A comparison of crystals of the WC type by lattice parameter a and density

The table below lists the lattice parameter a and density of 9 crystals of the WC type, all of which I calculated with RPBE in SIESTA 5.4.2.

```
crystal  a (Å)  density (g/cm³)
ZrC      3.291            6.189
WC       2.935           15.263
TaN      2.964           14.610
SiC      2.890            3.559
AlN      2.854            3.711
AgIr     2.772           15.208
CoAg     2.755            9.036
AlCu     2.790            5.370
TaP      3.337           10.902
```

I also checked whether the density depends on the lattice parameter a, but the values in the table show no clear link.